**A table of distance to the site's neighbours and substitution energy for point defects in crystals that contain rhenium**

Each row is one of 11 point defects in crystals that contain rhenium, with its distance to the site's neighbours and substitution energy as calculated with PET-OMat-S in UPET 0.3.1.

```
crystal     crystal structure                                                               defect  mean distance to neighbours (Å)  substitution energy (eV)
ReB2                 P6_3/mmc                                            C-doped, cell of 24 atoms                            1.798                       1.7
RuReB4                  P-6m2                                           Cu-doped, cell of 24 atoms                            2.227                       2.5
Re3SnTe4S4                R3m                                            P-doped, cell of 48 atoms                            2.379                       0.8
Na2Re2AsP                P4mm    Te-doped, +3% biaxial strain in the (001) plane, cell of 24 atoms                            2.667                       1.3
Re2B                   I4/mcm                                           Cr-doped, cell of 24 atoms                            2.678                      -0.6
Ti2RuRe               Heusler                                            V-doped, cell of 32 atoms                            2.725                       0.8
Pd3Ru3Re2                C2/m                                           Fe-doped, cell of 32 atoms                            2.729                       0.1
ReSi                    P2_13                                           Ru-doped, cell of 32 atoms                            2.743                      -0.6
TiTaRe2               Heusler                                           Nb-doped, cell of 32 atoms                            2.753                       0.3
UReB4                    Cmmm                                           Nb-doped, cell of 24 atoms                            2.767                       1.7
Re3N                     Amm2  Sn-doped, +3% biaxial strain in the (11-20) plane, cell of 32 atoms                            2.868                       2.7
```

Knowing the substitution energy of one of these crystals wouldn't let us guess its distance to the site's neighbours with any confidence.

Here we treat the defects as neutral, and the energies assume atoms are exchanged with the pure elements.